## Crystals of three elements and their calculated formation energy, volume per atom and density

Listed below are the formation energy, volume per atom and density of 10 crystals of three elements, as calculated in the unnamed plane-wave code with r2SCAN. The column for the mean atomic mass is derived from the formula of each crystal rather than from the calculations.

```
crystal  structure  mean atomic mass (u)  formation energy (eV/atom)  volume per atom (Å³)  density (g/cm³)
SrSnO3        Cmcm                    51                      −2.416                 13.24              6.4
Lu4SeS3      Pm-3m                   109                      −1.998                 19.97              9.1
ZrTi3N4       Cmmm                    36                      −1.900                 10.17              5.9
TiTaN2        Imm2                    64                      −1.444                 10.26             10.4
Bi2SeO6       Ccce                    66                      −1.090                 13.91              7.9
HfTiAl4      F-43m                    56                      −0.450                 16.49              5.6
HfNbGe4       F222                    94                      −0.370                 16.88              9.2
Hf3WSi8       Amm2                    79                      −0.359                 15.63              8.4
NbVMo2      P4/mmm                    84                      −0.090                 15.52              9.0
ZrWGe2       P-6m2                   105                       0.017                 18.52              9.4
```

The volume per atom and the mean atomic mass tend to increase together: crystals with a larger volume per atom mostly show a higher mean atomic mass. The tendency does not hold for HfTiAl4 and Bi2SeO6. The volume per atom is 16.49 Å³ for HfTiAl4 and 13.91 Å³ for Bi2SeO6, but the mean atomic mass of HfTiAl4, 56 u, is lower than the 66 u of Bi2SeO6. The mean volume per atom is 12.31 Å³ for the 3 crystals that contain titanium and 16.24 Å³ for those that do not.